Calculated maximum zone-centre phonon frequency without LO shift and density for crystals that contain lutetium

Listed here are 10 crystals that contain lutetium, each with its maximum zone-centre phonon frequency without LO shift and density as calculated in MACE 0.3.16 at the MACE-MPA-0 level.

| crystal | structure | max. phonon at Γ, no LO shift (cm⁻¹) | density (g/cm³) |
|---|---|---|---|
| Lu2TaN3O | Immm | 839 | 10.544 |
| LuYTa2O8 | P2 | 783 | 8.282 |
| LuYTaNbO8 | P2 | 773 | 7.423 |
| LaLuTi2O6 | P4/mmm | 680 | 7.058 |
| LaLuIn2O6 | R32 | 611 | 7.659 |
| Lu4HfSe4O4 | C2/m | 592 | 8.541 |
| LaLuN2 | P4/mmm | 362 | 8.753 |
| LaLuS3 | Pnma | 345 | 5.620 |
| LuGaGe | Imma | 232 | 8.923 |
| LuNiSb | half-Heusler | 182 | 9.641 |

Looking at the density, the values span from 5.620 g/cm³ for LaLuS3 to 10.544 g/cm³ for Lu2TaN3O. No clear trend links the maximum zone-centre phonon frequency without LO shift to the density in the data shown here.